### Crystals of space group P6_3mc: minimum direct gap and effective electron mass

Below are 6 crystals of space group P6_3mc with their minimum direct gap and effective electron mass. The values come from r2SCAN+rVV10 calculations run in VASP. Relaxation of the structures was done earlier, using PBE+D3(BJ).

| crystal | minimum direct gap (eV) | electron mass (mₑ) |
|---|---|---|
| Al2SeS | 2.7 | 0.50 |
| GaInS2 | 1.4 | 0.19 |
| WSeS | 1.8 | 0.46 |
| GaInSe2 | 0.8 | 0.11 |
| MoSeS | 1.7 | 0.53 |
| GaS | 2.1 | 0.48 |

Among these crystals, MoSeS has the largest effective electron mass (0.53 mₑ) and GaInSe2 the smallest effective electron mass (0.11 mₑ). Crystals with a larger minimum direct gap tend to have a larger effective electron mass as well. Not every crystal fits. GaS has the larger minimum direct gap (2.1 eV, against 1.7 eV for MoSeS) but the smaller effective electron mass (0.48 mₑ, against 0.53 mₑ).